## Values of Poisson's ratio and density for crystals of space group Cm that contain selenium

The Poisson's ratio and density shown here for 8 crystals of space group Cm that contain selenium come from MACE-MPA-0+D3(BJ) calculations run in MACE 0.3.16. The mean atomic mass column comes straight from the chemical formula, not from the calculations.

```
crystal       Poisson's ratio  mean atomic mass (u)  density (g/cm³)
AlInSe2                  0.24                    75            4.509
Sn4Se5S3                 0.23                    80            5.498
GaIn3Se4                 0.27                    91            5.245
Ga3InTe2SeS              0.28                    86            5.139
Ga2In2Te2SeS             0.27                    92            5.264
Al6Se5S                  0.26                    49            3.359
HgCdSe2                  0.39                   118            6.664
As2Se2S                  0.24                    68            4.789
```

The highest Poisson's ratio in the table belongs to HgCdSe2, at 0.39, and the lowest Poisson's ratio belongs to Sn4Se5S3, at 0.23. In most cases, the crystals with a higher mean atomic mass also show a higher Poisson's ratio. Sn4Se5S3 doesn't follow this tendency: its mean atomic mass is higher than that of Al6Se5S (80 u against 49 u), yet its Poisson's ratio is lower (0.23 against 0.26). On average, the Poisson's ratio is 0.26 for the 5 crystals that contain sulfur and 0.30 for the rest.